## Calculated mean nearest-neighbour distance, elastic constant C33, density of states near the Fermi level and Poisson's ratio for crystals of space group P6_3/mmc

Mean nearest-neighbour distance, elastic constant C33, density of states near the Fermi level and Poisson's ratio were calculated for 11 crystals of space group P6_3/mmc with r2SCAN in the unnamed plane-wave code and are collected below.

```
crystal,mean nearest-neighbour distance (Å),C33 (GPa),DOS within 0.2 eV of the Fermi level (states/eV per atom),Poisson's ratio
Ti2InB,2.4159,215.08,0.6,0.2254
MnAl2Si,2.4564,264.46,0.4,0.2427
Zr2AlC,2.4863,239.38,0.3,0.1990
Zr2RuB,2.4912,272.61,0.8,0.3705
Zr2SnC,2.5114,254.78,0.4,0.2329
Zr2TlC,2.5264,224.27,0.3,0.2317
MnNiSn,2.6057,145.63,0.6,0.3490
Ti2InGe,2.6218,148.09,0.6,0.2768
BaNbS3,2.6858,155.13,0.3,0.3921
Ag,2.8891,166.73,0.3,0.3677
Au,2.8918,188.79,0.3,0.4359
```

Range of Poisson's ratio: from 0.1990 for Zr2AlC to 0.4359 for Au. Where the mean nearest-neighbour distance is larger, the Poisson's ratio is mostly higher too.

Exception: Ti2InGe has the larger mean nearest-neighbour distance (2.6218 Å vs 2.4912 Å for Zr2RuB), but its Poisson's ratio is lower (0.2768 vs 0.3705). One more deviation concerns Zr2TlC and MnAl2Si. Of the two, Zr2TlC has the larger mean nearest-neighbour distance, 2.5264 Å to 2.4564 Å. Its Poisson's ratio (0.2317) is nevertheless lower than that of MnAl2Si (0.2427). Mean nearest-neighbour distance is almost the same for Zr2AlC and Zr2RuB, 2.4863 Å and 2.4912 Å. Poisson's ratio differs clearly: 0.1990 and 0.3705. The 3 crystals that contain carbon average 0.2212 in Poisson's ratio. The others average 0.3325.